# Crystals of space group P6_3/mmc, calculated volume per atom and formation energy

The following table gives volume per atom and formation energy for 12 crystals of space group P6_3/mmc. These are calculated values, obtained with the unnamed plane-wave code at the r2SCAN+SOC level.

```
crystal  volume per atom (Å³)  formation energy (eV/atom)
RuB2                      8.9                       -0.29
Nb3AlC2                  13.4                       -0.68
AlSn                     28.8                        0.32
OsB2                      9.0                       -0.20
VIr3                     13.8                       -0.55
Ti3AlC2                  12.7                       -0.93
Hf3AlC2                  15.2                       -0.94
TiMoN2                    9.8                       -1.08
IrB2                      9.5                       -0.05
Sc2GaC                   17.2                       -0.67
YTaN2                    12.0                       -1.64
BaAgP                    26.2                       -0.89
```

For this set of crystals, knowing the volume per atom gives little guide to the formation energy. The largest volume per atom belongs to AlSn (28.8 Å³) and the smallest to RuB2 (8.9 Å³). Averaged over the 3 crystals that contain boron, the volume per atom is 9.1 Å³. For the others the mean is 16.6 Å³.